## Sheets that contain bismuth: calculated minimum direct gap, layer spacing, interlayer binding energy and mean nearest-neighbour distance

For 13 sheets that contain bismuth, we calculated the minimum direct gap, layer spacing, interlayer binding energy and mean nearest-neighbour distance using PBE+D3(BJ) as implemented in VASP, and the results are collected here.

```
crystal                                form  minimum direct gap (eV)  layer spacing (Å)  binding energy of the two layers (J/m²)  mean nearest-neighbour distance (Å)
Bi2Te3     turned 180°, Te over a deeper Te                    0.676            10.3570                                    0.413                                3.096
BiSbTe3                parallel, Te over Sb                    0.606            10.4483                                    0.384                                3.053
BiSbTe2Se              parallel, Te over Te                    0.740            10.9310                                    0.242                                3.009
BiSbTe2S            turned 180°, Te over Te                    0.842            10.7796                                    0.241                                2.960
InBiTe2Se           turned 180°, Te over Se                    0.567             9.9065                                    0.390                                2.959
Bi2TeSe2            turned 180°, Se over Se                    1.071            10.8469                                    0.209                                2.942
BiSbTeSe2              parallel, Se over Te                    0.586             9.6378                                    0.417                                2.903
Bi2Se3              turned 180°, Se over Bi                    0.588             9.6658                                    0.373                                2.902
BiSbSe3       parallel, Se over a deeper Se                    0.417             9.4669                                    0.401                                2.862
BiAsTeSe2           turned 180°, Te over Bi                    0.558             9.6744                                    0.412                                2.834
ScBiTeSe2           turned 180°, Te over Sc                    0.399             9.7859                                    0.361                                2.830
Bi2S3           parallel, S over a deeper S                    0.745             9.1776                                    0.343                                2.777
BiSbS3                turned 180°, S over S                    0.938            10.0749                                    0.198                                2.733
```

Crystals with a larger minimum direct gap tend to have a lower interlayer binding energy. The trend does not hold for Bi2Te3 and ScBiTeSe2. Although Bi2Te3 has the larger minimum direct gap (0.676 eV versus 0.399 eV), its interlayer binding energy of 0.413 J/m² is higher than the 0.361 J/m² of ScBiTeSe2. The mean minimum direct gap comes to 0.842 eV across the 3 crystals that contain sulfur, and to 0.621 eV across the others.